The following table covers 15 films with (111) faces. Their surface energy, ionisation energy and minimum direct gap are not measured values but results of r2SCAN calculations that I carried out with VASP 6.6.1.

| crystal | crystal structure | film | surface energy (J/m²) | ionisation energy (eV) | minimum direct gap (eV) |
|---|---|---|---|---|---|
| Rb2SnCl6(111) | Fm-3m | 11.7 Å | 0.08 | 7.23 | 3.26 |
| Cu2O(111) | Pn-3m | 4.8 Å | 0.97 | 5.26 | 0.96 |
| CdF2(111) | fluorite | 12.5 Å | 0.48 | 8.60 | 4.13 |
| Na2S(111) | antifluorite | 15.1 Å | 0.30 | 4.18 | 3.02 |
| CeO2(111) | fluorite | 6.3 Å | 0.85 | 6.49 | 2.13 |
| Ba2Si(111) | antifluorite | 13.9 Å | 0.35 | 1.96 | 0.44 |
| SrF2(111) | fluorite | 6.6 Å | 0.44 | 8.06 | 7.24 |
| Rb2PdCl6(111) | Fm-3m | 11.4 Å | 0.10 | 7.03 | 1.63 |
| Mg2Ge(111) | antifluorite | 7.4 Å | 0.67 | 3.43 | 1.22 |
| Cs2SnI6(111) | Fm-3m | 13.3 Å | 0.07 | 5.92 | 0.72 |
| Rb2TeCl6(111) | Fm-3m | 18.3 Å | 0.08 | 6.27 | 2.91 |
| BaCl2(111) | fluorite | 16.7 Å | 0.22 | 7.44 | 6.09 |
| Cs2SnCl6(111) | Fm-3m | 17.9 Å | 0.08 | 7.12 | 3.31 |
| Cs2PtI6(111) | Fm-3m | 6.5 Å | 0.08 | 5.71 | 1.26 |
| Mg3P2(111) | Pn-3m | 7.0 Å | 0.49 | 4.24 | 1.82 |

Where one crystal has a larger minimum direct gap than another, its ionisation energy is in most cases higher too. Na2S(111) does not fit this tendency: its minimum direct gap is larger than that of Rb2PdCl6(111) (3.02 eV against 1.63 eV), yet its ionisation energy is lower (4.18 eV against 7.03 eV). The mean ionisation energy is 7.02 eV for the 5 crystals that contain chlorine and 5.38 eV for the others.